**Electronic permittivity and Poisson's ratio for a set of crystals of four elements**

I calculated electronic permittivity and Poisson's ratio for 8 crystals of four elements with r2SCAN, using the unnamed plane-wave code. The results are collected in the table below.

| crystal | electronic relative permittivity | Poisson's ratio |
|---|---|---|
| MgZnCdTe3 (P3m1) | 6.7 | 0.3273 |
| NaLiNb2O6 (R3) | 4.8 | 0.2943 |
| BeCd3Se2S2 (Cmm2) | 5.9 | 0.3388 |
| SiGeN2O (P2_1) | 3.5 | 0.1868 |
| YScAlN3 (P3m1) | 8.1 | 0.2542 |
| ScAl2InN4 (Pmmm) | 6.6 | 0.2211 |
| MgGa2Te2Se2 (C2) | 6.8 | 0.2666 |
| BaZr2SnO6 (Pmm2) | 4.9 | 0.2916 |

Comparing the electronic permittivity with the Poisson's ratio, I find no consistent pattern. Of all the crystals, YScAlN3 has the highest electronic permittivity, at 8.1, and SiGeN2O has the lowest, at 3.5. With electronic permittivities of 6.7 and 6.6, MgZnCdTe3 and ScAl2InN4 are nearly alike in this respect, but not in Poisson's ratio, which is 0.3273 and 0.2211. The 3 crystals that contain oxygen have a mean electronic permittivity of 4.4. The others have a mean of 6.8.